This memo covers 16 point defects in crystals that contain germanium. For each, density of states near the Fermi level and change in volume per atom were calculated with PBEsol, using GPAW.

```
crystal      crystal structure                                                              defect  DOS within 0.4 eV of the Fermi level (states/eV per atom)  change in volume (%)
Ca2CuGe                   Amm2                                                            16.7% Cd                                                       0.61                  2.19
Si2Ge3Sn                  P3m1                                                            8.33% Sb                                                       0.16                  2.08
SiGe2C                   P-4m2                                          In-doped, cell of 32 atoms                                                       0.19                  1.40
Ta2W2Si5Ge3                 Pm                                                              10% Al                                                       0.27                  0.73
W4Si5Ge3                  Amm2                                          As-doped, cell of 36 atoms                                                       0.20                  0.67
Ca2Cd6SiGe                P4mm                                                            8.33% In                                                       0.39                  0.43
Ge5Sn                     Imm2                     20% As, +1.6% biaxial strain in the (100) plane                                                       0.39                  0.37
SnGeSiC                    R3m                                           N-doped, cell of 28 atoms                                                       0.13                  0.37
GePb3C2                   P3m1                                                               25% B                                                       0.24                  0.30
FeCu2GeS4                I-42m                                          Ga-doped, cell of 32 atoms                                                       0.38                  0.12
Mo3Ge                    Pm-3n                                                             4.17% W                                                       0.50                  0.09
SrPd2Ge2                I4/mmm                                          As-doped, cell of 25 atoms                                                       0.53                  0.03
SiGeSn                    P3m1                                          Ga-doped, cell of 24 atoms                                                       0.13                 -0.18
Si4GeC                    P3m1  As-doped, −2% biaxial strain in the (0001) plane, cell of 24 atoms                                                       0.19                 -0.26
SiGeSn2                   Pmm2                                                            12.5% As                                                       0.18                 -1.52
Ge                         R-3                                           C-doped, cell of 32 atoms                                                       0.17                 -3.36
```

Grouped by whether they contain silicon: mean density of states near the Fermi level is 0.20 states/eV per atom for the 9 that do and 0.40 states/eV per atom for those that do not. In this table the density of states near the Fermi level and the change in volume per atom show no clear relation.